The table below covers 8 films with (110) faces. The electron affinity, band gap and ionisation energy in it were calculated with TPSS, using VASP 6.6.1. Just so it's clear, the relaxation of the structures was done earlier, with PBEsol.

```
crystal        crystal structure                     film  electron affinity (eV)  band gap (eV)  ionisation energy (eV)
In3As2P(110)              C222_1                   11.4 Å                     3.8          1.079                   4.919
Mg3Zn2O5(110)                  –   7 Å, Zn at the surface                     4.5          1.125                   5.620
Pb2SeS(110)               P4/mmm                    6.0 Å                     2.9          1.438                   4.318
Mg3ZnO4(110)                   –  12 Å, Zn at the surface                     4.2          1.466                   5.667
AlSb(110)            zinc blende                    4.4 Å                     3.7          1.475                   5.168
RbH(110)               rock salt                    4.2 Å                     0.7          2.665                   3.378
ZrHfO4(110)               I4_1/a                    3.6 Å                     2.3          3.826                   6.080
CsCl(110)              CsCl type                    8.6 Å                     0.8          4.613                   5.445
```

- For band gap, the two ends are CsCl(110) at 4.613 eV and In3As2P(110) at 1.079 eV.
- If you sort by electron affinity, the band gap mostly goes down, so a larger electron affinity tends to come with a smaller band gap.
- If you compare Mg3Zn2O5(110) with In3As2P(110), it goes against the trend. Mg3Zn2O5(110) has the larger electron affinity (4.5 eV against 3.8 eV), and still its band gap (1.125 eV) is larger than that of In3As2P(110) (1.079 eV).